# Point defects in crystals that contain manganese with their computed density of states near the Fermi level and maximum atomic spin moment

The table below lists the density of states near the Fermi level and maximum atomic spin moment of 10 point defects in crystals that contain manganese. All values were calculated with r2SCAN in the unnamed code. The geometries used here come from an earlier relaxation with PBEsol, not with the method that produced the tabulated values.

\begin{tabular}{lrrrr}
\hline
crystal & crystal structure & defect & DOS within 0.4 eV of the Fermi level (states/eV per atom) & max. spin moment of an atom (μB) \\
\hline
MnSi & P2\_13 & Si vacancy, cell of 31 atoms & 0.56 & 2.4 \\
NbMnC & Pnc2 & B-doped, cell of 24 atoms & 0.51 & 2.5 \\
LiMnAs & P4/nmm & Cu-doped, cell of 24 atoms & 0.05 & 3.8 \\
LiMg6MnO8 & P4/mmm & Cl-doped, cell of 32 atoms & 0.07 & 3.8 \\
MnInO3 & P6\_3/mmc & Mn vacancy, cell of 29 atoms & 0.08 & 3.1 \\
CsMn2P2 & I4/mmm & K-doped, cell of 25 atoms & 0.52 & 2.0 \\
Hf2Mn & Fd-3m & Hf vacancy (14-fold site), cell of 23 atoms & 0.91 & 2.6 \\
Mn2Fe2CoNi11 & Pmmm & Cu-doped, cell of 32 atoms & 0.63 & 3.5 \\
MnCdSeS & R3m & Se vacancy, cell of 31 atoms & 0.04 & 4.3 \\
Mn2NiAuSb2 & R3m & Au-on-Ni antisite, cell of 24 atoms & 0.19 & 4.2 \\
\hline
\end{tabular}

- At 4.3 μB, the Se vacancy in MnCdSeS tops the table in maximum atomic spin moment, while K-doped CsMn2P2 sits at the bottom with 2.0 μB.
- Looking down the table, you will see that a lower density of states near the Fermi level mostly comes with a larger maximum atomic spin moment, although not in every case.
- A case that breaks the pattern is the Hf vacancy in Hf2Mn. Its maximum atomic spin moment of 2.6 μB is larger than the 2.0 μB of K-doped CsMn2P2, and yet its density of states near the Fermi level, at 0.91 states/eV per atom, is higher than the 0.52 states/eV per atom of K-doped CsMn2P2.